# Phosphorus vacancies: defect formation energy, outward shift of the neighbours and maximum shift of a host atom

19 phosphorus vacancies were calculated with PET-OMat-S in UPET 0.3.1. The table gives their defect formation energy, outward shift of the neighbours and maximum shift of a host atom.

| crystal | crystal structure | defect | defect formation energy (eV) | mean outward shift of neighbours (Å) | max. shift of a host atom (Å) |
|---|---|---|---|---|---|
| AlGaPN | Pmm2 | P vacancy, cell of 31 atoms | 1.3 | -0.212 | 0.4 |
| SiP2 | Pa-3 | P vacancy, cell of 23 atoms | 1.7 | 0.052 | 0.2 |
| In4Sb2AsP | R3m | P vacancy, cell of 31 atoms | 1.7 | -0.142 | 0.9 |
| GaIn3AsP3 | R3m | P vacancy (next to 4 In), cell of 31 atoms | 2.1 | -0.144 | 0.3 |
| K4ZnP2 | R-3m | P vacancy, +1% biaxial strain in the (0001) plane, cell of 27 atoms | 2.2 | -0.263 | 0.3 |
| Al3GaIn2P6 | Cm | P vacancy (site 4 of 4), cell of 35 atoms | 2.4 | -0.121 | 0.4 |
| AlIn2SbP2 | Imm2 | P vacancy (next to 2 Al and 2 In), cell of 29 atoms | 2.7 | 0.064 | 0.5 |
| Al3B3AsP5 | Pmm2 | P vacancy (site 2 of 3), cell of 23 atoms | 2.7 | 0.463 | 0.5 |
| Nb4CoP | P4/mcc | P vacancy, cell of 23 atoms | 2.9 | -0.046 | 0.1 |
| Ga4InP5 | R3m | P vacancy (site 5 of 5), cell of 29 atoms | 2.9 | -0.128 | 0.6 |
| Al2InAsP2 | P3m1 | P vacancy (next to 3 Al and 1 In), cell of 23 atoms | 3.1 | -0.113 | 0.9 |
| LaFe4P12 | Im-3 | P vacancy, cell of 33 atoms | 3.3 | 0.115 | 0.3 |
| TaWMoP3 | Amm2 | P vacancy (next to 4 Ta and 2 W), cell of 29 atoms | 3.5 | -0.022 | 0.1 |
| Al5Ga2InAs2P6 | P1 | P vacancy (site 3 of 6), cell of 31 atoms | 3.6 | 0.099 | 1.0 |
| CaFe2AsP | I4mm | P vacancy, cell of 24 atoms | 3.9 | -0.152 | 0.2 |
| Al4AsP3 | P-4m2 | P vacancy (site 2 of 2), +1.5% biaxial strain in the (001) plane, cell of 31 atoms | 3.9 | -0.093 | 0.1 |
| TaNb2P3 | P-6m2 | P vacancy (next to 3 Nb and 3 Ta), cell of 23 atoms | 4.3 | 0.012 | 0.1 |
| BP | Imm2 | P vacancy, −1.2% biaxial strain in the (110) plane, cell of 31 atoms | 5.5 | 0.060 | 0.1 |
| BaSr2P2O8 | R-3m | P vacancy, cell of 25 atoms | 12.9 | -0.342 | 1.8 |

The outward shift of the neighbours is largest for the P vacancy in Al3B3AsP5 at 0.463 Å and smallest for the P vacancy in BaSr2P2O8 at -0.342 Å. Knowing the outward shift of the neighbours of an entry says little about its defect formation energy in this table.